# Results for point defects in crystals that contain aluminium: change in volume per atom and distance to the site's neighbours

So far I have finished 15 point defects in crystals that contain aluminium. The table shows their change in volume per atom and distance to the site's neighbours, all calculated with PBE+D3 in CP2K.

```
crystal,crystal structure,defect,change in volume (%),mean distance to neighbours (Å)
AlGa3Sb2As2,P-4m2,16.7% Zn,-0.9,2.49
Al6As,R-3m,8.33% Ge,0.6,2.62
Al4As3P,Pmm2,"Sb-doped, cell of 32 atoms",1.6,2.62
AlGa3In2SbAs5,Cm,"Ge-doped, cell of 36 atoms",-0.6,2.57
GaAlAs2,Cm,"6.25% Se, −0.8% biaxial strain in the (100) plane",0.3,2.55
AlGaIn2Sb4,Cm,"Hg-doped, cell of 32 atoms",0.4,2.81
AlIn2Sb2As,Imm2,"25% Se, −4.5% biaxial strain in the (001) plane",0.4,2.75
Al4AsP3,Amm2,12.5% Pb,4.6,2.66
Al2GaIn3Sb3As3,Cm,16.7% Ge,-1.1,2.62
AlGa2Sb2As,Imm2,"Se-doped, cell of 30 atoms",-0.2,2.61
KNa3Al2In2,P-4m2,"Tl-doped, cell of 32 atoms",0.6,3.22
SrAl2,cubic Laves,12.5% Ba,1.2,3.48
Al2AsP,R3m,"Se-doped, +1.5% biaxial strain in the (0001) plane, cell of 28 atoms",-0.3,2.55
NaAlAsI,Fmmm,"12.5% Se, +1% biaxial strain in the (010) plane",-1.1,2.49
Al2GaAs3,I-4m2,16.7% S,-0.6,2.46
```

I find the largest distance to the site's neighbours for SrAl2 with 12.5% Ba, at 3.48 Å, and the smallest distance to the site's neighbours for Al2GaAs3 with 16.7% S, at 2.46 Å. Broadly, a crystal with a larger change in volume per atom also has a larger distance to the site's neighbours in these results. I note an exception in GaAlAs2 with 6.25% Se compared with Al2GaIn3Sb3As3 with 16.7% Ge: its change in volume per atom is larger (0.3 % versus −1.1 %), while its distance to the site's neighbours is smaller (2.55 Å versus 2.62 Å). Averaged over the 12 crystals that contain arsenic, the distance to the site's neighbours is 2.58 Å. For the rest it is 3.17 Å.